I ran PBE calculations in VASP 6.6.1 for 12 crystals of space group P6_3/mmc, and the table gives the resulting volume per atom and density. Unlike the other columns, the mean atomic mass is taken from the formula rather than from any calculation.

\begin{tabular}{lrrr}
\hline
crystal & volume per atom (Å³) & mean atomic mass (u) & density (g/cm³) \\
\hline
Fe3Re & 11.3 & 88.44 & 12.97 \\
PdPt2 & 15.8 & 165.53 & 17.40 \\
Zr3AlC2 & 16.0 & 54.11 & 5.60 \\
ZrNb2C & 16.4 & 72.26 & 7.30 \\
RuGe & 18.9 & 86.85 & 7.64 \\
Sc2Tl & 23.4 & 98.10 & 6.95 \\
BaCuP & 23.6 & 77.28 & 5.44 \\
ScInS3 & 23.6 & 51.19 & 3.60 \\
La3Al & 30.9 & 110.93 & 5.95 \\
K3As & 38.7 & 48.05 & 2.06 \\
KCl & 39.8 & 37.27 & 1.55 \\
Cs3IO & 44.0 & 108.33 & 4.08 \\
\hline
\end{tabular}

On the whole, the density runs against the volume per atom: where the volume per atom is larger, the density is usually lower. This does not hold for RuGe and Zr3AlC2. Although the volume per atom of RuGe is larger (18.9 Å³ compared with 16.0 Å³), its density is higher (7.64 g/cm³ compared with 5.60 g/cm³).

Although RuGe has the larger volume per atom, it is the denser of the two. The reason is its higher mean atomic mass, 86.85 u compared with 54.11 u for Zr3AlC2, since density is mean atomic mass over volume per atom. Cs3IO and K3As form a further exception: Cs3IO has the larger volume per atom (44.0 Å³ against 38.7 Å³), yet its density of 4.08 g/cm³ is higher than the 2.06 g/cm³ of K3As. The density of Cs3IO is higher than that of K3As despite its larger volume per atom, because its atoms are heavier on average: 108.33 u against 48.05 u. Density is the mean atomic mass divided by the volume per atom, and here the difference in mass outweighs the difference in volume. The volume per atom ranges from 11.3 Å³ for Fe3Re to 44.0 Å³ for Cs3IO. The densities from PBE are usually slightly too low, since its volumes are slightly larger than measured.